Calculation setup: PBEsol+SOC, code unnamed. The table gives volume per atom and density of states near the Fermi level for 10 crystals of two elements.

```
crystal	volume per atom (Å³)	DOS within 0.2 eV of the Fermi level (states/eV per atom)
GaBi (zinc blende)	32.21	0.1
SiGe (I-4m2)	16.64	0.4
GeSn (I-4m2)	22.60	0.4
GaGe (I-4m2)	18.14	0.4
PtGe (I-4m2)	16.71	0.5
HgTe (rock salt)	26.90	0.5
TlAs (CsCl type)	23.07	0.6
TlP (CsCl type)	21.13	0.6
ThP (CsCl type)	21.56	0.7
ThSn (CsCl type)	27.92	1.5
```

The density of states near the Fermi level of ThSn is the highest in the set (1.5 states/eV per atom), and that of GaBi is the lowest (0.1 states/eV per atom). I see no consistent connection between volume per atom and density of states near the Fermi level in these data.